The 8 crystals that contain zinc in the following table are characterised by their elastic constant C44, Young's modulus and band gap, each value being the result of a calculation with PBE in VASP.

| crystal | structure | C44 (GPa) | Young's modulus (GPa) | band gap (eV) |
|---|---|---|---|---|
| Mg3Zn2CdSe6 | P3m1 | 15.3 | 48.4 | 1.2 |
| ZnCd2Te2Se | P3m1 | 13.7 | 42.7 | 0.4 |
| MgZn5O6 | P31m | 38.2 | 112.7 | 1.1 |
| Mg6Zn2BN | P4/mmm | 22.1 | 78.8 | 0.0 |
| ZnAg2SiSe4 | I-4 | 22.1 | 46.7 | 0.8 |
| TaZnO3 | cubic perovskite | 34.6 | 175.4 | 0.0 |
| Zn3Te2Se | P6_3mc | 19.2 | 59.3 | 0.5 |
| Zn2CuAg | P4/mmm | 64.4 | 76.3 | 0.0 |

The highest elastic constant C44 in the table belongs to Zn2CuAg and the lowest to ZnCd2Te2Se, the two values being 64.4 GPa and 13.7 GPa. The elastic constant C44 broadly follows the Young's modulus, so that crystals whose Young's modulus is higher tend to have an elastic constant C44 that is higher too. Compare TaZnO3 and Zn2CuAg. Although the Young's modulus of TaZnO3 is higher (175.4 GPa against 76.3 GPa), its elastic constant C44 (34.6 GPa) is lower than the 64.4 GPa of Zn2CuAg.